Below are the density and band gap of 10 crystals that contain antimony, obtained from WC calculations in ABINIT.

| crystal | structure | density (g/cm³) | band gap (eV) |
|---|---|---|---|
| Al2SbAs | P3m1 | 4.0 | 0.3 |
| SrHfSb2Se2 | P4mm | 7.4 | 0.0 |
| Li6SbAs | P4/mmm | 3.1 | 0.8 |
| Li6SbAs | P4/nmm | 3.1 | 0.9 |
| VFeSb | half-Heusler | 8.1 | 0.3 |
| TaFeSb | half-Heusler | 11.6 | 0.9 |
| Li3Sb | Fm-3m | 3.4 | 0.7 |
| AlGa2SbAs2 | P3m1 | 4.9 | 0.0 |
| SrHfSb2Te2 | P4mm | 7.6 | 0.0 |
| NbFeSb | half-Heusler | 8.8 | 0.5 |

Across the table, the density varies without evident dependence on the band gap.